# Calculated longitudinal speed of sound, Poisson's ratio and transverse speed of sound of crystals that contain tin

The table lists the longitudinal speed of sound, Poisson's ratio and transverse speed of sound of 10 crystals that contain tin, calculated with MACE-MPA-0 in MACE 0.3.16. The listed mean atomic mass derives from composition alone, not from the calculations.

| crystal | structure | longitudinal speed of sound (km/s) | mean atomic mass (u) | Poisson's ratio | transverse speed of sound (km/s) |
|---|---|---|---|---|---|
| KZrTiSnO6 | Cm | 4.696 | 39.3 | 0.325 | 2.39 |
| MgSnAsP | R3m | 4.131 | 62.2 | 0.367 | 1.90 |
| SnPbBiSbCl2O4 | Cm | 3.097 | 79.2 | 0.322 | 1.59 |
| Ge2SnO6 | C2 | 3.377 | 40.0 | 0.236 | 1.99 |
| Ba3Zr2SnO9 | P-3m1 | 6.371 | 57.1 | 0.255 | 3.65 |
| HfSi2SnO8 | Pmmm | 7.472 | 40.1 | 0.273 | 4.18 |
| Zn2SiSnO6 | R3 | 7.390 | 37.4 | 0.293 | 4.00 |
| Sr2RuSnO6 | Fm-3m | 6.241 | 49.1 | 0.292 | 3.38 |
| GeSn3C2 | P3m1 | 4.207 | 75.5 | 0.375 | 1.88 |
| Ge9Sn | Imm2 | 4.676 | 77.2 | 0.276 | 2.60 |

- A higher longitudinal speed of sound mostly goes with a higher transverse speed of sound, though not in every case.
- The trend does not hold for GeSn3C2 and Ge2SnO6, among others: GeSn3C2 has the higher longitudinal speed of sound of the two (4.207 km/s against 3.377 km/s) but a lower transverse speed of sound (1.88 km/s against 1.99 km/s).
- HfSi2SnO8 has the highest transverse speed of sound (4.18 km/s) and SnPbBiSbCl2O4 the lowest transverse speed of sound (1.59 km/s).